This table contains minimum direct gaps of 12 crystals that contain gallium. The values come from PBE calculations run in FLEUR MaX-R8.1. Prior to these calculations, all structures had been relaxed with PBEsol. Mean atomic masses are derived from the formulas, not from the calculations.

```
crystal	mean atomic mass (u)	minimum direct gap (eV)
SrGaSnH (P3m1)	69.27	0.65
Al2GaP3 (I-4m2)	36.10	1.85
Al2GaInN4 (I-4)	36.82	2.10
Ga2O3 (C2/m)	37.49	2.34
AlGaIn2N4 (Pm)	47.80	0.73
Ga2PN (Pmc2_1)	46.11	0.27
GaAl3As4 (P-43m)	56.29	1.31
Al2GaAsP2 (I-4m2)	43.43	1.71
Y4GaN5 (R-3m)	49.54	1.10
ScGaO3 (R-3c)	32.54	3.25
GaInO3 (P6_3/mmc)	46.51	1.83
Al2GaSb2As (I-4m2)	73.69	0.44
```

ScGaO3 has the largest minimum direct gap, at 3.25 eV. Ga2PN has the smallest, at 0.27 eV. Where the mean atomic mass is higher, the minimum direct gap is usually smaller. Compared with Ga2PN, GaAl3As4 has a higher mean atomic mass (56.29 u against 46.11 u) but a larger minimum direct gap (1.31 eV against 0.27 eV), contrary to the tendency. Ga2PN and GaInO3 are nearly matched in mean atomic mass, at 46.11 u and 46.51 u. Their minimum direct gap values, 0.27 eV and 1.83 eV, are not.